# Work function, maximum atomic spin moment and density of states near the Fermi level across films with (001) faces

We worked through 12 films with (001) faces in Quantum ESPRESSO, computing the work function, maximum atomic spin moment and density of states near the Fermi level of each with PBEsol, and the results went into the table below.

```
crystal,crystal structure,film,work function (eV),max. spin moment of an atom (μB),DOS within 0.2 eV of the Fermi level (states/eV per atom)
TiAu2(001),I4/mmm,16.9 Å,5.23,0.295,0.93
Co3B(001),Pnma,10.9 Å,5.04,1.607,1.05
VO2(001),P4_2/mnm,4.2 Å,4.81,0.586,0.37
Cr5Se4O6(001),–,"7 Å, Se at the surface",4.70,2.045,0.51
Fe3RuSi4(001),–,"9 Å, Ru at the surface",4.54,0.602,0.93
Co2Pd(001),Immm,11.9 Å,4.36,2.047,1.13
Co2NiCu2(001),Immm,6.2 Å,4.36,1.869,1.48
FeNi(001),C2/m,17.0 Å,4.22,2.859,0.87
Fe3Co2(001),I4/mmm,7.0 Å,4.13,2.916,1.23
Mn2CoO3(001),Immm,17.8 Å,3.79,3.791,0.64
Ti4VSi3(001),–,"10 Å, V at the surface",3.67,0.612,0.87
MnO(001),–,"11 Å, Mn at the surface",3.10,3.967,0.41
```

When we lined up work function against maximum atomic spin moment, the crystals with a larger work function mostly had a smaller maximum atomic spin moment, though not in every case. Co2Pd(001) and Ti4VSi3(001) were among the cases that broke the trend. With 4.36 eV, Co2Pd(001) had a work function that was larger than the 3.67 eV of Ti4VSi3(001), and still its maximum atomic spin moment of 2.047 μB was larger than the 0.612 μB of Ti4VSi3(001). For maximum atomic spin moment, the range ran from 0.295 μB for TiAu2(001) up to 3.967 μB for MnO(001).